## Calculated volume per atom and density of crystals of space group P-3m1 that contain tellurium

The table lists the volume per atom and density of 7 crystals of space group P-3m1 that contain tellurium, which we calculate with PBE in the unnamed code. We take the mean atomic mass from the formula, not from the calculations.

| crystal | volume per atom (Å³) | density (g/cm³) | mean atomic mass (u) |
|---|---|---|---|
| Sn2Te | 36.70 | 5.50 | 121.7 |
| Sn2Sb3Te | 36.51 | 5.54 | 121.7 |
| GeSb4Te7 | 33.09 | 6.08 | 121.1 |
| Si3Bi2Te2 | 30.12 | 5.97 | 108.2 |
| Nb2Te5 | 29.32 | 6.67 | 117.7 |
| NbMo3Te8 | 28.08 | 6.91 | 116.8 |
| MgNi3Te4 | 20.46 | 7.21 | 88.8 |

Crystals with a larger volume per atom mostly have a lower density. GeSb4Te7 and Si3Bi2Te2 go against this tendency. The volume per atom of GeSb4Te7 is larger (33.09 Å³ against 30.12 Å³), yet its density is higher (6.08 g/cm³ against 5.97 g/cm³). Density equals the mean atomic mass divided by the volume per atom. With the mass in u and the volume in Å³, multiplying by 1.6605 gives g/cm³. The density ranges from 5.50 g/cm³ for Sn2Te to 7.21 g/cm³ for MgNi3Te4.